### Crystals that contain bismuth: minimum direct gap, formation energy and mean nearest-neighbour distance

9 crystals that contain bismuth, each with its minimum direct gap, formation energy and mean nearest-neighbour distance. The numbers come from my PBE+D3(BJ) calculations in VASP 6.6.1.

| crystal | structure | minimum direct gap (eV) | formation energy (eV/atom) | mean nearest-neighbour distance (Å) |
|---|---|---|---|---|
| Bi2Te2S | R3m | 0.60 | -0.28 | 2.971 |
| ScBiSb2Te6 | Pm | 0.54 | -0.42 | 2.957 |
| Bi4Se5S | C2/m | 0.15 | -0.41 | 2.888 |
| Sc4Bi2Te8Se | Cm | 0.55 | -0.88 | 2.863 |
| BiSb3Te2Se4 | Pm | 0.26 | -0.22 | 2.857 |
| BiSbS2I2 | Pmn2_1 | 1.65 | -0.59 | 2.772 |
| BiSCl | Pnma | 1.90 | -0.79 | 2.730 |
| CdBiClO2 | P2_1/m | 3.07 | -1.27 | 2.260 |
| VBiC2 | R3m | 0.67 | 0.92 | 2.016 |

A larger minimum direct gap tends to go with a smaller mean nearest-neighbour distance, though not in every case. Bi2Te2S and BiSb3Te2Se4 go against this. Bi2Te2S has the larger minimum direct gap (0.60 eV against 0.26 eV), yet its mean nearest-neighbour distance is larger: 2.971 Å against 2.857 Å. The mean nearest-neighbour distance is largest for Bi2Te2S, with 2.971 Å, and smallest for VBiC2, with 2.016 Å.